For 8 crystals that contain mercury I ran Stillinger-Weber calculations in LAMMPS to get the elastic constant C44 and shear modulus. The values are in the table.

\begin{tabular}{lrrr}
\hline
crystal & structure & C44 (GPa) & shear modulus (GPa) \\
\hline
Hg4Te3Se & P-4m2 & 18.53 & 15.2 \\
ZnHg5Te6 & P31m & 13.82 & 15.3 \\
Hg2TeSe & R3m & 14.61 & 16.1 \\
Hg4Te2SeS & P3m1 & 15.25 & 16.2 \\
Hg5SeS4 & I-4m2 & 27.79 & 22.9 \\
Zn5Hg2SeS6 & R3m & 23.16 & 26.0 \\
Zn2HgS3 & P3m1 & 22.26 & 27.0 \\
ZnHg2S3 & P3m1 & 23.48 & 27.4 \\
\hline
\end{tabular}

ZnHg2S3 has the highest shear modulus in the table (27.4 GPa), and Hg4Te3Se has the lowest shear modulus (15.2 GPa). The elastic constant C44 and the shear modulus tend to rise together in this table, although a few rows break the pattern. I note Hg4Te3Se as an exception. Against Hg2TeSe, it has the higher elastic constant C44 (18.53 GPa against 14.61 GPa), while its shear modulus is lower (15.2 GPa against 16.1 GPa). The 4 crystals that contain tellurium have a mean shear modulus of 15.7 GPa, the others one of 25.8 GPa.